This brief covers 17 crystals that contain niobium. Their formation energy, mean nearest-neighbour distance and density, as listed in the table, were calculated with PBEsol in VASP.

| crystal | structure | formation energy (eV/atom) | mean nearest-neighbour distance (Å) | density (g/cm³) |
|---|---|---|---|---|
| TiNbAl6 | P4/mmm | -0.418 | 2.6982 | 4.023 |
| TiNbO4 | Pmn2_1 | -2.910 | 1.9713 | 5.146 |
| NbSiO4 | I4_1md | -2.595 | 1.8027 | 5.275 |
| NbBiAs2I2 | Imm2 | -0.206 | 2.7105 | 6.253 |
| NbGaO4 | P2_1/c | -2.254 | 1.9932 | 6.332 |
| ScNbGe2Te8 | Cm | -0.395 | 2.7231 | 6.491 |
| NbNiRuSi2 | I-4m2 | -0.544 | 2.4036 | 7.515 |
| TaNb2V3N6 | P-6 | -1.279 | 1.9698 | 8.099 |
| HfNb3B8 | P6/mmm | -0.867 | 2.0055 | 8.142 |
| Nb2W2As3P5 | Cm | -0.506 | 2.4690 | 8.146 |
| Nb3CN2 | Immm | -1.048 | 2.1759 | 8.251 |
| NbMnSn2 | P2_1 | 0.012 | 2.7125 | 8.581 |
| HfNbW2O8 | P2/m | -2.442 | 1.9927 | 9.144 |
| Nb6AlIr | Pm-3 | -0.340 | 2.6067 | 9.614 |
| NbMo3 | Fm-3m | -0.091 | 2.7377 | 10.007 |
| Hf2NbCN2 | Imm2 | -1.500 | 2.2196 | 11.981 |
| TiTa4NbC6 | P3m1 | -0.721 | 2.2057 | 11.988 |

Mean nearest-neighbour distance and formation energy broadly go together in this set, with a larger mean nearest-neighbour distance usually matched by a higher formation energy. Hf2NbCN2 and HfNb3B8 run against this tendency. The mean nearest-neighbour distance of Hf2NbCN2 is larger (2.2196 Å against 2.0055 Å), yet its formation energy is lower (-1.500 eV/atom against -0.867 eV/atom). TiNbO4 and TaNb2V3N6 have nearly the same mean nearest-neighbour distance (1.9713 Å and 1.9698 Å) but clearly different values of formation energy (-2.910 eV/atom and -1.279 eV/atom). In terms of mean nearest-neighbour distance, NbMo3 (2.7377 Å) and NbSiO4 (1.8027 Å) mark the two ends of the range.